Calculations with r2SCAN in VASP 6.6.1 give the lattice parameter c, elastic constant C12 and shear modulus of the 10 crystals of space group I-42m shown in the table.

```
crystal,c (Å),C12 (GPa),shear modulus (GPa)
In4GeSb2Te,12.965,34,21.5
AlCd2AgTe4,12.605,36,15.6
NbCu3Te4,11.930,52,12.9
Si7Sn,11.139,57,60.8
AlCd2AgS4,11.004,57,18.9
Si7Ge,10.934,60,68.0
NbCu3Se4,11.104,64,15.9
ScGaAg2S4,11.579,66,12.7
Al4SeCN2,9.215,107,95.8
Al4CSN2,9.179,116,100.3
```

Crystals with a larger lattice parameter c tend to have a lower elastic constant C12. An exception: ScGaAg2S4 has a larger lattice parameter c than AlCd2AgS4 (11.579 Å and 11.004 Å), but the elastic constant C12 of ScGaAg2S4, 66 GPa, is higher than that of AlCd2AgS4, 57 GPa.

Of all entries, Al4CSN2 has the highest elastic constant C12 (116 GPa) and In4GeSb2Te the lowest (34 GPa). Averaged over the 3 crystals that contain tellurium, the elastic constant C12 is 41 GPa, compared with 75 GPa for the remaining crystals.